# Mean nearest-neighbour distance, formation energy and density for a set of crystals that contain selenium

The mean nearest-neighbour distance, formation energy and density in the following table were computed in UPET 0.3.1 with PET-OMat-S+D3(BJ), for 9 crystals that contain selenium. The mean atomic mass needs no calculation of this kind, since it follows from the formula of each crystal.

| crystal | structure | mean nearest-neighbour distance (Å) | formation energy (eV/atom) | mean atomic mass (u) | density (g/cm³) |
|---|---|---|---|---|---|
| AlGaTeSe | P3m1 | 2.5309 | -0.4329 | 75.82 | 4.6 |
| Zn3TeSeS | P3m1 | 2.4392 | -0.5893 | 72.46 | 5.2 |
| GaSbSe3 | Pnma | 2.4721 | -0.3701 | 85.68 | 5.3 |
| TaCu3Se2S2 | Cmm2 | 2.3440 | -0.5210 | 74.21 | 6.0 |
| Zn3HgSe4 | Cm | 2.4790 | -0.5094 | 89.08 | 6.1 |
| Hf3SeS5 | P31m | 2.5467 | -1.6450 | 86.08 | 6.5 |
| ZnHgTeSe | Pmm2 | 2.5806 | -0.2936 | 118.14 | 6.8 |
| W3MoTe2Se3S3 | Pm | 2.4914 | -0.5833 | 102.98 | 8.4 |
| W4Te3Se5 | Pm | 2.5834 | -0.3595 | 126.08 | 9.6 |

The mean nearest-neighbour distance ranges from 2.3440 Å for TaCu3Se2S2 to 2.5834 Å for W4Te3Se5. There is a general tendency for the mean nearest-neighbour distance and the mean atomic mass to rise together, though not in every case. This does not hold for AlGaTeSe and Zn3HgSe4. Although AlGaTeSe has a larger mean nearest-neighbour distance, 2.5309 Å against 2.4790 Å, its mean atomic mass of 75.82 u is lower than the 89.08 u of Zn3HgSe4. The same happens with Hf3SeS5 and W3MoTe2Se3S3. Although Hf3SeS5 has a larger mean nearest-neighbour distance than W3MoTe2Se3S3 (2.5467 Å versus 2.4914 Å), it has a mean atomic mass of 86.08 u, which is lower than the 102.98 u found for W3MoTe2Se3S3.